Crystals that contain palladium: Poisson's ratio, shear modulus, Debye temperature and longitudinal speed of sound

For 14 crystals that contain palladium, the Poisson's ratio, shear modulus, Debye temperature and longitudinal speed of sound shown below come from calculations with PET-OMAD-S, run in UPET 0.3.1.

```
crystal                Poisson's ratio  shear modulus (GPa)  elastic Debye temperature (K)  longitudinal speed of sound (km/s)
PdRu (P4/mmm)                   0.2905                127.7                          443.3                                 5.9
AlPd (P2_13)                    0.3080                 66.3                          401.1                                 5.5
InCuPd2 (P-6m2)                 0.3900                 31.1                          232.8                                 4.1
CsRb3Pd2C4 (Cm)                 0.3240                 13.2                          201.6                                 3.5
Pd3Mo2 (Cmcm)                   0.3294                 92.0                          384.5                                 5.6
LuPdSb (half-Heusler)           0.3043                 40.6                          238.2                                 3.8
PdSeS (P2_1/c)                  0.2793                 19.5                          220.8                                 3.3
LiPd (WC type)                  0.3069                 40.7                          337.8                                 4.6
Mg4AgPd3Sb4 (P-43m)             0.3424                 27.4                          245.7                                 4.1
PdPtSi (Amm2)                   0.3947                 47.5                          266.9                                 4.6
Pd4SeS7 (R3)                    0.4239                 16.4                          218.6                                 4.6
Pd4TeSe7 (P3m1)                 0.3653                 21.1                          204.7                                 3.6
PdSi (CsCl type)                0.4482                 17.7                          209.2                                 4.8
Cd3Pd2 (P-3m1)                  0.3854                 24.9                          203.1                                 3.7
```

PdRu tops the list for shear modulus with 127.7 GPa, while CsRb3Pd2C4 comes last with 13.2 GPa. Where the Debye temperature is higher, the shear modulus is mostly higher too.

Pd4SeS7 and Cd3Pd2 go against this tendency. Pd4SeS7 has the higher Debye temperature (218.6 K against 203.1 K), yet its shear modulus is lower than that of Cd3Pd2: 16.4 GPa compared with 24.9 GPa. On average, the shear modulus comes to 19.0 GPa for the 3 crystals that contain selenium, and to 48.1 GPa for the rest.